The table below lists the substitution energy, distance to the site's neighbours and change in volume per atom of 14 point defects in crystals that contain strontium, all calculated with MACE-MPA-0+D3(BJ) in MACE 0.3.16.

```
crystal     crystal structure                      defect  substitution energy (eV)  mean distance to neighbours (Å)  change in volume (%)
SrCl2                fluorite  Br-doped, cell of 24 atoms                       0.5                           3.0708                 1.117
SrH4O3                 Pmc2_1   Y-doped, cell of 32 atoms                      -0.9                           2.7683                -6.170
Sr3Ti2O7               I4/mmm  La-doped, cell of 24 atoms                      -1.2                           2.7363                 0.048
Sr2BrN                   R-3m   C-doped, cell of 28 atoms                       3.3                           2.6692                 1.250
SrSi2                  P4_132  As-doped, cell of 24 atoms                      -0.2                           2.5103                 0.922
Sr2TiO4                I4/mmm  Se-doped, cell of 35 atoms                       5.8                           2.3899                 5.814
Sr3P4                    Fdd2  Si-doped, cell of 28 atoms                       0.9                           2.2896                 0.471
SrBi2O6                 P-31m   N-doped, cell of 27 atoms                       4.3                           2.1999                 0.101
Sr3Al2O6               I4/mmm   S-doped, cell of 44 atoms                       4.5                           2.1964                 3.477
BaSrZrHfO6             P4/mmm  In-doped, cell of 40 atoms                       6.3                           2.1375                 0.427
SrTiO3       cubic perovskite  Te-doped, cell of 35 atoms                       7.3                           2.0807                 3.013
Sr2NbAlO6               Fm-3m  Zn-doped, cell of 40 atoms                       5.4                           2.0410                 2.227
BaSrZr2O6               I-42m  Ta-doped, cell of 40 atoms                       1.1                           2.0217                -0.977
Ba3SrNb2O9              P-3m1  Ti-doped, cell of 30 atoms                       0.2                           1.8452                -1.683
```

On the whole, the substitution energy rises along with the change in volume per atom: where the change in volume per atom is larger, the substitution energy is usually higher too. Not every pair follows the trend. Compare Br-doped SrCl2 and N-doped SrBi2O6: the change in volume per atom is 1.117 % for Br-doped SrCl2 and 0.101 % for N-doped SrBi2O6, while the substitution energy is 0.5 eV and 4.3 eV, so here the substitution energy is lower for the crystal whose change in volume per atom is larger. Compare also C-doped Sr2BrN with In-doped BaSrZrHfO6. Although C-doped Sr2BrN has the larger change in volume per atom, 1.250 % as opposed to 0.427 %, the substitution energy of C-doped Sr2BrN is lower: 3.3 eV against 6.3 eV for In-doped BaSrZrHfO6. The substitution energy is highest for Te-doped SrTiO3, at 7.3 eV, and lowest for La-doped Sr3Ti2O7, at -1.2 eV.